## Crystals of space group Immm compared by net spin moment per atom and volume per atom

The table lists the net spin moment per atom and volume per atom of 13 crystals of space group Immm, calculated with PBE+U in VASP 6.6.1.

\begin{tabular}{lrr}
\hline
crystal & net moment per atom (μB) & volume per atom (Å³) \\
\hline
Eu3Co6Sn5 & 1.133 & 20.2 \\
MnNi2O3 & 0.000 & 10.0 \\
CaNi2O3 & 0.000 & 10.8 \\
Eu12Rh5Sb & 4.860 & 30.5 \\
Gd3AuB4 & 2.759 & 17.0 \\
Sr2Fe2CuO5 & 0.000 & 13.3 \\
Eu2LuRh3Si8 & 1.000 & 17.0 \\
GdRuSiGe & 0.014 & 18.9 \\
Sr2CrCu2O5 & 0.000 & 13.1 \\
GdCr6Ga6 & 0.521 & 14.9 \\
Na2La2Cr3O10 & 0.353 & 12.1 \\
Gd3Zn4Ge4 & 2.005 & 19.9 \\
GdAl6Fe6 & 0.224 & 14.2 \\
\hline
\end{tabular}

Broadly, a larger volume per atom goes with a larger net spin moment per atom in this set. GdRuSiGe runs against this trend: its volume per atom is larger than that of GdCr6Ga6 (18.9 Å³ against 14.9 Å³), yet its net spin moment per atom, at 0.014 μB, is smaller than the 0.521 μB of GdCr6Ga6. Taken as a group, the 3 crystals that contain europium have a mean volume per atom of 22.6 Å³, while the others have one of 14.4 Å³.